### Project table of crystals that contain zinc with shear modulus, maximum zone-centre phonon frequency without LO shift, Poisson's ratio and density

Below are calculated shear modulus, maximum zone-centre phonon frequency without LO shift, Poisson's ratio and density for 8 crystals that contain zinc. The method throughout is SevenNet-0, and the code is SevenNet 0.13.0.

```
crystal             structure  shear modulus (GPa)  max. phonon at Γ, no LO shift (cm⁻¹)  Poisson's ratio  density (g/cm³)
ZnNiTe2                   R3m                    9                                   176             0.40            6.004
LaZn                CsCl type                   14                                    98             0.38            6.385
TaZnO3       cubic perovskite                   57                                   508             0.37            7.648
Zn2SiO4                  Cmmm                   48                                   820             0.36            5.297
MgZnIn4N4F4             F-43m                   25                                   555             0.36            5.521
NaZn2TlF6                Pmm2                   26                                   437             0.32            5.531
MgZn6CdS8               P-42m                   27                                   335             0.32            3.828
ScZn2Al3O8               R-3m                   81                                   691             0.30            4.413
```

If you sort by density, you will see the Poisson's ratio climb along with it for most of the crystals, though not for every one. An exception to watch for is TaZnO3. Its density of 7.648 g/cm³ is above the 6.004 g/cm³ of ZnNiTe2, and still its Poisson's ratio (0.37) is lower than that of ZnNiTe2 (0.40). No crystal in the table has a density above that of TaZnO3 (7.648 g/cm³) or below that of MgZn6CdS8 (3.828 g/cm³).